**Point defects in crystals that contain oxygen and their calculated maximum atomic spin moment and maximum gap near the Fermi level**

The values in the table come from LDA calculations in CP2K and give the maximum atomic spin moment and maximum gap near the Fermi level of 10 point defects in crystals that contain oxygen. For the structures, we rely on a prior relaxation with PBEsol.

| crystal | crystal structure | defect | max. spin moment of an atom (μB) | max. gap near the Fermi level (eV) |
|---|---|---|---|---|
| ZnSnO3 | C2/m | Bi-doped, cell of 30 atoms | 0.22 | 0.75 |
| Ti3GeO8 | C222 | 12.5% N | 0.72 | 1.29 |
| Ti3Zn2O8 | R-3m | Zn-on-Ti antisite, cell of 26 atoms | 0.35 | 1.39 |
| Y3AlO6 | R3 | Co-doped, cell of 40 atoms | 2.95 | 1.51 |
| NaSbO3 | R-3 | Sb vacancy, cell of 39 atoms | 0.75 | 1.72 |
| Y2O3 | P6/mmm | Y vacancy, cell of 29 atoms | 0.22 | 2.37 |
| SiGeO4 | C222_1 | Sb-doped, cell of 24 atoms | 0.46 | 2.45 |
| Mg4ZnO5 | R-3m | N-doped, cell of 40 atoms | 0.59 | 2.49 |
| SiO2 | Pna2_1 | 12.5% Sb | 0.46 | 3.38 |
| LaYAl2O6 | R32 | Hg-doped, cell of 40 atoms | 0.16 | 3.73 |

The maximum atomic spin moment ranges from 0.16 μB for Hg-doped LaYAl2O6 to 2.95 μB for Co-doped Y3AlO6. In this table, the maximum gap near the Fermi level does not follow the maximum atomic spin moment in any clear way.